# Crystals that contain yttrium: calculated minimum direct gaps

Using FLEUR with PBEsol, we calculated the minimum direct gaps of 14 crystals that contain yttrium, and the results are collected in the table. Values of mean atomic mass follow from the formula alone. Some of these crystals exist only on paper. Calculations of this kind cannot show whether all of them can be made.

```json
[
  {"crystal": "LiYTe2", "structure": "R-3m", "minimum direct gap (eV)": 1.97, "mean atomic mass (u)": 88},
  {"crystal": "YTlO3", "structure": "R32", "minimum direct gap (eV)": 1.37, "mean atomic mass (u)": 68},
  {"crystal": "Y2In3N5", "structure": "R-3m", "minimum direct gap (eV)": 1.32, "mean atomic mass (u)": 59},
  {"crystal": "YInN2", "structure": "R3m", "minimum direct gap (eV)": 0.84, "mean atomic mass (u)": 58},
  {"crystal": "Y2SeO2", "structure": "I4/mmm", "minimum direct gap (eV)": 2.47, "mean atomic mass (u)": 58},
  {"crystal": "LuYO2F2", "structure": "R3m", "minimum direct gap (eV)": 5.07, "mean atomic mass (u)": 56},
  {"crystal": "LaYO3", "structure": "P-3m1", "minimum direct gap (eV)": 3.86, "mean atomic mass (u)": 55},
  {"crystal": "Y3ReO8", "structure": "Cmcm", "minimum direct gap (eV)": 1.85, "mean atomic mass (u)": 48},
  {"crystal": "LuYF6", "structure": "P2/m", "minimum direct gap (eV)": 7.06, "mean atomic mass (u)": 47},
  {"crystal": "YCuO2", "structure": "R-3m", "minimum direct gap (eV)": 2.65, "mean atomic mass (u)": 46},
  {"crystal": "YAlInN3", "structure": "I4mm", "minimum direct gap (eV)": 1.00, "mean atomic mass (u)": 45},
  {"crystal": "Y2O3", "structure": "Pbcn", "minimum direct gap (eV)": 4.29, "mean atomic mass (u)": 45},
  {"crystal": "YSc2AlN4", "structure": "I-4m2", "minimum direct gap (eV)": 0.32, "mean atomic mass (u)": 33},
  {"crystal": "YAl7N8", "structure": "P3m1", "minimum direct gap (eV)": 2.59, "mean atomic mass (u)": 24}
]
```

- Between mean atomic mass and minimum direct gap, the table shows no evident link.
- Splitting the table, the 5 crystals that contain nitrogen average 1.21 eV in minimum direct gap, while the others average 3.40 eV.
- LuYF6 has the largest minimum direct gap in the table, at 7.06 eV, and YSc2AlN4 the smallest, at 0.32 eV.